What follows are the calculated density of states near the Fermi level, substitution energy and distance to the site's neighbours of 8 point defects in crystals that contain hafnium. The method was PBEsol, and the program was Quantum ESPRESSO.

```
crystal    crystal structure                      defect  DOS within 0.4 eV of the Fermi level (states/eV per atom)  substitution energy (eV)  mean distance to neighbours (Å)
HfB2                  P6/mmm  Ti-doped, cell of 24 atoms                                                       0.11                      0.12                             2.46
Hf3TiC4                Pm-3m   N-doped, cell of 32 atoms                                                       0.16                     -2.35                             2.28
ZrHf3C3N                 R3m  Cl-doped, cell of 32 atoms                                                       0.23                      1.75                             2.48
HfTa2NbN4              P-6m2  Zr-doped, cell of 32 atoms                                                       0.23                     -0.05                             2.26
HfN                rock salt   O-doped, cell of 32 atoms                                                       0.29                     -0.91                             2.34
Zr5HfN6                 Pmmm   P-doped, cell of 24 atoms                                                       0.32                      3.18                             2.45
HfTiN2                P4/mmm   O-doped, cell of 32 atoms                                                       0.38                     -1.62                             2.31
HfWN2                  P-6m2  Cl-doped, cell of 36 atoms                                                       0.40                      4.86                             2.49
```

At the top of the distance to the site's neighbours scale sits Cl-doped HfWN2, with 2.49 Å. At the bottom sits Zr-doped HfTa2NbN4, with 2.26 Å. There is a clear tendency here. The distance to the site's neighbours is usually larger when the substitution energy is higher. Zr-doped HfTa2NbN4 and O-doped HfTiN2 break the pattern. The substitution energy of Zr-doped HfTa2NbN4, -0.05 eV, is higher than the -1.62 eV of O-doped HfTiN2. Even so, its distance to the site's neighbours is smaller: 2.26 Å against 2.31 Å.

No defect here is charged. Atoms added or removed are exchanged with the pure elements.